This memo covers 8 crystals that contain hydrogen. Their band gap and mean nearest-neighbour distance were calculated with VASP 6.6.1 using rev-vdW-DF2, and the results are tabulated below.

```
crystal     structure  band gap (eV)  mean nearest-neighbour distance (Å)
AlGaAu6H12       R-3m           0.00                                1.854
HS          rock salt           0.00                                2.128
WPH             P-6m2           0.00                                2.127
InH2N            P3m1           1.76                                1.397
ScHO2            R-3m           3.96                                1.444
H2S            P4_2nm           4.39                                1.365
AlH2N            P3m1           4.53                                1.327
BaP2H4O4         Ccce           4.96                                1.581
```

There is a general tendency for the mean nearest-neighbour distance to be smaller where the band gap is larger. BaP2H4O4 and InH2N are an exception: the band gap of BaP2H4O4 is larger (4.96 eV against 1.76 eV), but its mean nearest-neighbour distance of 1.581 Å is larger than that of InH2N (1.397 Å).